**Table of crystals that contain oxygen with volume per atom and formation energy**

We calculate volume per atom and formation energy for 10 crystals that contain oxygen with MACE-MPA-0+D3(BJ), running MACE, and list the results below. Mean atomic mass needs no calculation. The formula fixes it.

| crystal | structure | volume per atom (Å³) | formation energy (eV/atom) | mean atomic mass (u) |
|---|---|---|---|---|
| Si2CO6 | C2 | 10.456 | -2.314 | 18.2 |
| ZrHfTi2O8 | Cm | 12.964 | -3.414 | 41.1 |
| HfZn2SnO6 | R3 | 11.634 | -2.301 | 52.4 |
| BaNa2MgPNO8 | P3 | 12.091 | -2.106 | 27.2 |
| Pb4BiSb3O14 | R-3m | 14.510 | -1.188 | 74.0 |
| PrSc3B4O12 | R32 | 11.146 | -3.244 | 25.6 |
| Hf2TiSnO8 | P3m1 | 28.677 | -2.812 | 54.3 |
| BaTiO3 | R3m | 13.109 | -3.321 | 46.6 |
| NaGeNO | Pca2_1 | 12.989 | -1.214 | 31.4 |
| GaInO3 | R3c | 11.215 | -1.922 | 46.5 |

The volume per atom spans from 10.456 Å³ for Si2CO6 to 28.677 Å³ for Hf2TiSnO8. We see a general tendency for a higher mean atomic mass to go with a larger volume per atom. Compare HfZn2SnO6 with NaGeNO: the mean atomic mass of HfZn2SnO6 is higher (52.4 u against 31.4 u), and still its volume per atom is smaller, at 11.634 Å³ against 12.989 Å³. One more counterexample comes from GaInO3 and BaNa2MgPNO8. For mean atomic mass, we get 46.5 u for GaInO3 and 27.2 u for BaNa2MgPNO8. For volume per atom, we get 11.215 Å³ for GaInO3 and 12.091 Å³ for BaNa2MgPNO8. So GaInO3 has the higher mean atomic mass but the smaller volume per atom. We split the table: 3 crystals contain titanium and average 18.250 Å³ for the volume per atom, the remaining ones 12.006 Å³.